Computed density and density of states near the Fermi level for crystals that contain nitrogen

For 8 crystals that contain nitrogen, the density and density of states near the Fermi level come from calculations with LDA in VASP 6.6.1. The table collects them. The calculations do not give the mean atomic mass. It is derived from the formula of each crystal.

| crystal | structure | density (g/cm³) | DOS within 0.2 eV of the Fermi level (states/eV per atom) | mean atomic mass (u) |
|---|---|---|---|---|
| V6AsN2 | P312 | 6.40 | 0.8 | 45.4 |
| V6PN2 | P312 | 5.96 | 0.7 | 40.5 |
| TiTa3N4 | P-6m2 | 13.11 | 0.5 | 80.8 |
| TaMo2N3 | P-6m2 | 11.43 | 0.5 | 69.1 |
| TaNb4N5 | R-3m | 9.99 | 0.5 | 62.3 |
| ZrTiCN | R3m | 6.37 | 0.3 | 41.3 |
| HfTa2N3 | P-6 | 14.09 | 0.2 | 97.1 |
| Hf2CN | Pmmn | 13.73 | 0.2 | 95.7 |

Ranking the crystals by mean atomic mass gives the same list as ranking them by density. The mean density is 12.15 g/cm³ for the 4 crystals that contain tantalum, and 8.12 g/cm³ for the others.

LDA tends to give slightly smaller volumes than measured. Densities from LDA are thus slightly too high.